**Results for crystals of space group P-6m2: elastic constant C13 and volume per atom**

Calculations with PBEsol in VASP 6.6.1 yield the elastic constant C13 and volume per atom of 12 crystals of space group P-6m2, which the table collects.

```
crystal    C13 (GPa)  volume per atom (Å³)
NbMo3N4       222.97                  10.0
CrMo3N4       222.41                   9.3
WN2           216.00                   9.5
NiRu5         181.62                  12.9
TiCo6W        155.25                  11.0
Zr4AlSiN2     118.66                  15.6
YGaN2          83.47                  14.3
Y4AsPSe3       33.69                  26.5
MgCdSe2        33.66                  25.8
NaIn2TlC2      17.88                  19.8
KSnPBr2        14.61                  31.7
CsZnSb          7.13                  35.2
```

The volume per atom ranges from 9.3 Å³ for CrMo3N4 to 35.2 Å³ for CsZnSb. In most cases, where the volume per atom is larger, the elastic constant C13 is lower. Y4AsPSe3 and NaIn2TlC2 depart from this pattern. The volume per atom is larger for Y4AsPSe3 (26.5 Å³) than for NaIn2TlC2 (19.8 Å³), yet the elastic constant C13 of Y4AsPSe3, at 33.69 GPa, is higher than the 17.88 GPa found for NaIn2TlC2.